This entry gives the calculated degree of spin polarisation near the Fermi level and density of states near the Fermi level for 8 crystals of space group C2/m, obtained with PBE in Quantum ESPRESSO. The calculations use crystal structures relaxed beforehand with another method, PBEsol. The mean atomic mass does not come from the calculations. It follows from the formula.

| crystal | degree of spin polarisation (%) | mean atomic mass (u) | DOS within 0.2 eV of the Fermi level (states/eV per atom) |
|---|---|---|---|
| Fe6Ru | 29.6 | 62.31 | 0.93 |
| FeRuBi2O6 | 43.9 | 67.09 | 0.55 |
| VPt2Te2Se4 | 62.0 | 112.47 | 0.55 |
| AlCo2Ni | 62.8 | 50.89 | 1.24 |
| AlFeSb2O6 | 62.8 | 42.23 | 0.30 |
| Sc2AlFeO6 | 64.9 | 26.87 | 0.27 |
| ScFeBi2O6 | 75.8 | 61.48 | 0.42 |
| LiAlCo2O4 | 100.0 | 26.97 | 0.41 |

No crystal here exceeds AlCo2Ni in density of states near the Fermi level (1.24 states/eV per atom), and none falls below Sc2AlFeO6 (0.27 states/eV per atom). The density of states near the Fermi level and the mean atomic mass mostly rise together: a higher density of states near the Fermi level usually comes with a higher mean atomic mass.

Compared with FeRuBi2O6, AlCo2Ni has a higher density of states near the Fermi level (1.24 states/eV per atom against 0.55 states/eV per atom) and still a mean atomic mass that is lower (50.89 u against 67.09 u). The mean density of states near the Fermi level is 0.39 states/eV per atom for the 5 crystals that contain oxygen and 0.91 states/eV per atom for all other entries.